This page gathers effective hole mass and density for 8 crystals of three elements. None of these numbers are measured. They come from AM05 calculations run in SIESTA.

| crystal | hole mass (mₑ) | density (g/cm³) |
|---|---|---|
| ScNbO4 (Cmmm) | 1.990 | 4.73 |
| CdSn3O4 (P3m1) | 4.088 | 5.90 |
| Na2Cd3Te4 (P-43m) | 0.278 | 4.90 |
| Al5InAs6 (P3m1) | 0.253 | 4.01 |
| InSbSe2 (P3m1) | 0.388 | 4.21 |
| HfWO5 (Pm) | 2.010 | 8.12 |
| TiGeO4 (P-42_1m) | 1.617 | 5.07 |
| CuAgCl2 (P3m1) | 1.098 | 4.48 |

- HfWO5 comes out on top in density, at 8.12 g/cm³, while Al5InAs6 sits at the bottom with 4.01 g/cm³.
- Crystals with a higher density tend to have a larger effective hole mass as well, though not in every case.
- An example that breaks the pattern: Na2Cd3Te4 (density 4.90 g/cm³, effective hole mass 0.278 mₑ) and CuAgCl2 (density 4.48 g/cm³, effective hole mass 1.098 mₑ). Although the density of Na2Cd3Te4 is higher, its effective hole mass is smaller.